# A worked example: volume per atom, Young's modulus, maximum zone-centre phonon frequency without LO shift and minimum optical phonon frequency in crystals of space group C2

Here we look at 11 crystals of space group C2. For each one, the volume per atom, Young's modulus, maximum zone-centre phonon frequency without LO shift and minimum optical phonon frequency were computed with SevenNet-l3i5+D3(BJ), using SevenNet, and the results are collected in the table.

```
crystal     volume per atom (Å³)  Young's modulus (GPa)  max. phonon at Γ, no LO shift (cm⁻¹)  min. optical phonon at Γ (cm⁻¹)
In2Cu2Se3S                 23.48                   48.6                                296.54                               48
In3As2P                    27.58                   65.8                                315.44                               53
Al3In2As5                  25.04                   69.4                                345.73                               66
AuAsP2S7                   22.36                   28.3                                694.54                               43
YScTa2O8                   11.74                  172.0                                801.13                              107
LuYTa2O8                   12.08                  189.5                                803.72                              102
Si2GePbO8                  14.88                   42.6                               1033.84                               66
Si3CO8                     11.67                   96.3                               1142.07                               73
GeC3O8                      9.15                  159.0                               1174.37                              114
TiC3O8                      9.11                  120.2                               1175.40                              129
SnC3O8                      9.70                  133.3                               1205.21                              112
```

Of all the crystals listed, LuYTa2O8 has the highest Young's modulus and AuAsP2S7 the lowest Young's modulus, with 189.5 GPa and 28.3 GPa. In this table, Young's modulus and minimum optical phonon frequency tend to move in the same direction, with a higher Young's modulus in most cases pairing with a higher minimum optical phonon frequency.

Not every pair follows this rule. LuYTa2O8 has a higher Young's modulus than TiC3O8 (189.5 GPa against 120.2 GPa), yet its minimum optical phonon frequency is lower: 102 cm⁻¹ against 129 cm⁻¹. Group the crystals by whether they contain oxygen. The 7 that do have a mean Young's modulus of 130.4 GPa, the others one of 53.0 GPa.